Computed values of formation energy, volume per atom and density for crystals of space group P-6m2

This table presents the formation energy, volume per atom and density of 10 crystals of space group P-6m2. The values were computed with PBEsol using VASP 6.6.1.

```
crystal	formation energy (eV/atom)	volume per atom (Å³)	density (g/cm³)
La2Be3P4	-0.64	21.67	3.7
Cs2SnPCl	-0.76	40.68	3.7
BiSbS4	0.06	22.43	5.7
Cu2IN	0.75	17.76	6.3
AlGaIn2Sn8P4	0.02	23.40	6.2
LaGaNi4	-0.42	14.43	8.5
Mg4AgAs3	-0.21	21.89	4.1
Fe2SbTe	-0.04	16.83	8.9
Cu3Ge	0.13	12.77	8.6
Ni4GeSn	-0.23	12.49	9.4
```

- The volume per atom is largest for Cs2SnPCl, with 40.68 Å³, and smallest for Ni4GeSn, with 12.49 Å³.
- A larger volume per atom is usually accompanied by a lower density in this table.
- Not every crystal fits. AlGaIn2Sn8P4 has a larger volume per atom than La2Be3P4 (23.40 Å³ against 21.67 Å³), but a higher density (6.2 g/cm³ against 3.7 g/cm³).
- In spite of a larger volume per atom, AlGaIn2Sn8P4 exceeds La2Be3P4 in density, since the mean atomic mass of AlGaIn2Sn8P4, 87 u, is greater than that of La2Be3P4, 48 u.
- For the 3 crystals that contain phosphorus, the volume per atom averages 28.58 Å³. The other crystals have a mean value of 16.94 Å³.